Here we report the surface energy and density of states near the Fermi level for 11 films with (110) faces, all calculated with LDA using VASP.

```
crystal       crystal structure    film  surface energy (J/m²)  DOS within 0.2 eV of the Fermi level (states/eV per atom)
Fe2CoNi(110)               Pmmm   7.9 Å                  2.877                                                        1.6
Al2CoNi(110)             P4/mmm   9.9 Å                  2.126                                                        0.6
Nb(110)                     bcc  11.5 Å                  2.421                                                        1.3
NbNiSi(110)        half-Heusler   5.9 Å                  2.234                                                        0.6
PtSn4(110)                 Ccce   8.3 Å                  0.777                                                        0.5
TiAu4(110)                 I4/m   9.1 Å                  1.668                                                        0.7
AlAu2(110)               I4/mmm   7.0 Å                  1.011                                                        0.3
Mo(110)                     bcc   4.4 Å                  3.118                                                        1.1
Fe3NiB2(110)               Fmm2   7.0 Å                  3.183                                                        0.9
VAlFeCo(110)              F-43m   5.9 Å                  2.705                                                        0.8
HgPd(110)                P4/mmm  10.6 Å                  1.185                                                        0.3
```

PtSn4(110) shows the lowest surface energy (0.777 J/m²), while Fe3NiB2(110) shows the highest (3.183 J/m²). A higher density of states near the Fermi level generally goes with a higher surface energy in this table. The tendency does not hold for Fe2CoNi(110) and Fe3NiB2(110). Although Fe2CoNi(110) has a higher density of states near the Fermi level (1.6 states/eV per atom, against 0.9 states/eV per atom for Fe3NiB2(110)), its surface energy of 2.877 J/m² is lower than the 3.183 J/m² of Fe3NiB2(110). Averaged over the 3 crystals that contain iron, the surface energy comes to 2.922 J/m². The other crystals give a mean of 1.817 J/m².